Listed below are the Debye temperature, density and longitudinal speed of sound of 14 crystals of space group Cm, as obtained from calculations at the PET-OMAD-S level with UPET.

| crystal | elastic Debye temperature (K) | density (g/cm³) | longitudinal speed of sound (km/s) |
|---|---|---|---|
| Al2B3P4N | 438.57 | 2.4 | 7.4 |
| W2GeSn3 | 357.44 | 12.2 | 4.8 |
| Si3Ge11 | 351.13 | 4.7 | 5.1 |
| Al3Ga3Sb2As3P | 318.18 | 4.5 | 4.9 |
| Ga4In2As3P3 | 309.85 | 5.0 | 4.8 |
| Al3In2Sb2P3 | 301.82 | 4.2 | 4.9 |
| Al7InSb7As | 270.63 | 4.4 | 4.5 |
| Si5Ge3Sn4 | 268.54 | 4.2 | 4.5 |
| GaIn4As5 | 239.38 | 5.5 | 4.0 |
| Al2GaIn2Sb5 | 224.36 | 5.1 | 3.8 |
| ScNbSi2Te8 | 194.57 | 6.2 | 3.0 |
| Mg3CdTe4 | 171.00 | 4.3 | 3.5 |
| Ag2HgSnSe3S | 163.38 | 6.3 | 3.3 |
| ZnCd3Hg4Te8 | 143.15 | 6.9 | 2.9 |

The Debye temperature ranges from 143.15 K for ZnCd3Hg4Te8 to 438.57 K for Al2B3P4N. On the whole, a higher Debye temperature is accompanied by a higher longitudinal speed of sound. An exception is W2GeSn3. Its Debye temperature (357.44 K) is higher than that of Al3Ga3Sb2As3P (318.18 K), yet its longitudinal speed of sound, 4.8 km/s, is lower than the 4.9 km/s of Al3Ga3Sb2As3P. The mean Debye temperature is 169.57 K for the 3 entries that contain tellurium and 294.84 K for all other entries.